## Crystals of space group P4mm: effective electron mass, volume per atom, band gap and effective hole mass

This table covers 6 crystals of space group P4mm. Listed are effective electron mass, volume per atom, band gap and effective hole mass, calculated at the PBEsol level with Quantum ESPRESSO 7.5.

```
crystal     electron mass (mₑ)  volume per atom (Å³)  band gap (eV)  hole mass (mₑ)
YSc2InN4                  0.24                  12.4           0.33             0.4
Ti2SnPb3O9                0.77                  13.0           1.65             0.6
HfSnPb2O6                 0.35                  13.9           2.38             0.9
ZrSnO3                    0.33                  14.2           1.28             0.5
ZrHfPb2O6                 0.32                  14.2           2.16             0.6
CsNa2CuS2                 0.21                  27.4           0.46             1.1
```

The table shows a tendency for effective electron mass to be larger where band gap is larger. HfSnPb2O6 and Ti2SnPb3O9 run against this tendency. HfSnPb2O6 has the larger band gap, 2.38 eV against 1.65 eV, yet its effective electron mass is smaller: 0.35 mₑ against 0.77 mₑ. At the top of the band gap range is HfSnPb2O6 with 2.38 eV. At the bottom is YSc2InN4 with 0.33 eV.